Calculated volume per atom and formation energy of crystals that contain nitrogen

The table lists the volume per atom and formation energy of 13 crystals that contain nitrogen, which we calculate with PBEsol in VASP 6.6.1.

```
crystal	volume per atom (Å³)	formation energy (eV/atom)
Rb2Se3N2O3 (Pm)	25.5	-0.501
Na2NCl (P-6m2)	18.7	-0.867
Hf4CN2 (Cccm)	13.3	-1.433
ZnTeH4N2 (P2_1)	12.8	-0.272
YSc7N8 (P4/mmm)	11.6	-2.033
HfNF (half-Heusler)	11.1	-2.477
Nb2CN (Fd-3m)	10.8	-0.960
ZrW2N3 (P-3m1)	10.5	-0.654
RuWN2 (Cc)	10.4	-0.040
BSbN2 (P-4m2)	10.3	0.250
YGa5N6 (P2/m)	10.3	-0.406
TiNbN2 (Pmm2)	10.1	-1.475
HfTi3V2N6 (Pmm2)	9.4	-1.679
```

Comparing the formation energy with the volume per atom, we see no consistent pattern. The mean formation energy is -1.863 eV/atom among the 3 crystals that contain hafnium and -0.696 eV/atom among the others. Among the crystals, BSbN2 reaches the highest formation energy with 0.250 eV/atom, while HfNF shows the lowest formation energy with -2.477 eV/atom.